Crystals of space group P3m1 and their calculated elastic constant C12, shear modulus and maximum zone-centre phonon frequency without LO shift

The following table summarizes the elastic constant C12, shear modulus and maximum zone-centre phonon frequency without LO shift calculated for 17 crystals of space group P3m1, where every calculation used SevenNet-0 in SevenNet.

| crystal | C12 (GPa) | shear modulus (GPa) | max. phonon at Γ, no LO shift (cm⁻¹) |
|---|---|---|---|
| KAlTe2 | 14 | 4 | 335 |
| CoNiRuGe6 | 101 | 7 | 226 |
| Hg3TeS2 | 31 | 9 | 251 |
| Mn3TeS2 | 46 | 15 | 290 |
| MgAg | 47 | 17 | 253 |
| CoNi2Pt2Si4 | 184 | 22 | 414 |
| Si3Ge2Sn | 46 | 24 | 406 |
| Be7HgTe2S6 | 46 | 27 | 643 |
| TiCo3Cu4 | 117 | 31 | 293 |
| SiGe | 50 | 31 | 368 |
| Zn3BeS4 | 55 | 32 | 575 |
| Be3HgS4 | 37 | 32 | 636 |
| Al6AsP5 | 65 | 33 | 413 |
| TiNbMoN3 | 194 | 49 | 569 |
| TaFe8W3 | 183 | 78 | 390 |
| HfTa2CN2 | 240 | 82 | 514 |
| YScAlN3 | 159 | 87 | 669 |

The highest shear modulus in the table is found for YScAlN3, at 87 GPa, and the lowest for KAlTe2, at 4 GPa. The shear modulus and the maximum zone-centre phonon frequency without LO shift tend to increase together, so that crystals whose shear modulus is higher mostly show a higher maximum zone-centre phonon frequency without LO shift. Not all pairs follow the trend. For TaFe8W3, the shear modulus is higher than for Be7HgTe2S6 (78 GPa against 27 GPa), while the maximum zone-centre phonon frequency without LO shift of TaFe8W3 (390 cm⁻¹) is lower than that of Be7HgTe2S6 (643 cm⁻¹). A mean shear modulus of 73 GPa is found for the 3 crystals that contain nitrogen, against 26 GPa for the remaining crystals.